Calculated mean nearest-neighbour distance, band gap, ionisation energy and electron affinity for films that contain oxygen

Collected here are 9 films that contain oxygen together with their mean nearest-neighbour distance, band gap, ionisation energy and electron affinity, as calculated in the unnamed code with r2SCAN+D4.

| crystal | crystal structure | film | mean nearest-neighbour distance (Å) | band gap (eV) | ionisation energy (eV) | electron affinity (eV) |
|---|---|---|---|---|---|---|
| ZnHgO2(11-20) | P3m1 | 5.1 Å | 1.90 | 1.869 | 6.29 | 4.416 |
| Zn2GaNO2(100) | Cmc2_1 | 9.6 Å | 1.91 | 1.904 | 5.73 | 3.828 |
| GaCuO2(11-20) | R-3m | 4.5 Å | 1.83 | 0.877 | 4.71 | 3.831 |
| ZnCdO2(110) | P4/mmm | 6.8 Å | 2.16 | 0.325 | 4.68 | 4.357 |
| Sr3Al2O6(101) | I4/mmm | 11.0 Å | 2.02 | 2.840 | 4.60 | 1.756 |
| MgZnO2(110) | P4/mmm | 17.0 Å | 2.11 | 1.998 | 4.59 | 2.591 |
| Th2CeO6(001) | Immm | 5.8 Å | 2.33 | 1.779 | 4.26 | 2.477 |
| LaBiTeO2(100) | I4mm | 8.1 Å | 2.38 | 1.804 | 4.02 | 2.214 |
| Sr3SiO(001) | Pnma | 14.1 Å | 2.64 | 0.242 | 1.78 | 1.543 |

Crystals with a higher ionisation energy tend to have a smaller mean nearest-neighbour distance. ZnHgO2(11-20) and GaCuO2(11-20) provide a counterexample. The ionisation energy of ZnHgO2(11-20) is higher (6.29 eV against 4.71 eV), but the mean nearest-neighbour distance of ZnHgO2(11-20) is larger (1.90 Å against 1.83 Å). A mean ionisation energy of 5.32 eV belongs to the 4 crystals that contain zinc, and one of 3.87 eV to all the others.